Computed values of surface energy and mean nearest-neighbour distance for films that contain zinc

Listed below are the calculated surface energy and mean nearest-neighbour distance of 13 films that contain zinc. All values come from SevenNet-l3i5+D3(BJ) calculations carried out in SevenNet.

```
crystal          crystal structure    film  surface energy (J/m²)  mean nearest-neighbour distance (Å)
Mg2ZnHgSe4(010)                 Cm   6.3 Å                  0.513                                2.496
ZnCd2Te3(11-20)               P3m1   4.6 Å                  0.307                                2.686
Zn2CdO3(010)                  Imm2  15.0 Å                  1.137                                1.995
ZnTe(10-10)                 P6_3mc   8.7 Å                  0.640                                2.558
ZnCd3Te4(010)                   Cm   9.0 Å                  0.315                                2.720
ZrZnO3(11-20)                  R3c   7.9 Å                  1.361                                1.994
Zn5TeSe2S2(100)              I-4m2   6.1 Å                  0.601                                2.374
Mg4ZnO5(100)                  C2/m  17.2 Å                  3.256                                2.036
Zn4Se3S(11-20)                 R3m   5.9 Å                  0.642                                2.366
InGaZnO4(11-20)                R3m   5.0 Å                  1.347                                1.953
ZnSiN2(11-20)                  R3m   9.1 Å                  1.488                                1.768
ZnP2O6(001)                   C2/c   9.5 Å                  1.145                                1.574
MgZnSe2(11-20)                 R3m  12.2 Å                  0.618                                2.458
```

Among these crystals, the mean nearest-neighbour distance of ZnCd3Te4(010) is the largest, at 2.720 Å. That of ZnP2O6(001) is the smallest, at 1.574 Å. The mean nearest-neighbour distance broadly runs against the surface energy: where the surface energy is higher, the mean nearest-neighbour distance is mostly smaller.

One exception concerns Mg4ZnO5(100) and ZnP2O6(001). The surface energy is higher for Mg4ZnO5(100) (3.256 J/m²) than for ZnP2O6(001) (1.145 J/m²), while the mean nearest-neighbour distance of Mg4ZnO5(100), at 2.036 Å, is larger than that of ZnP2O6(001), at 1.574 Å. Similarly, ZnTe(10-10) and Zn5TeSe2S2(100) do not conform. The surface energy of ZnTe(10-10), 0.640 J/m², is higher than the 0.601 J/m² of Zn5TeSe2S2(100). Even so, the mean nearest-neighbour distance of ZnTe(10-10) (2.558 Å) is larger than that of Zn5TeSe2S2(100) (2.374 Å).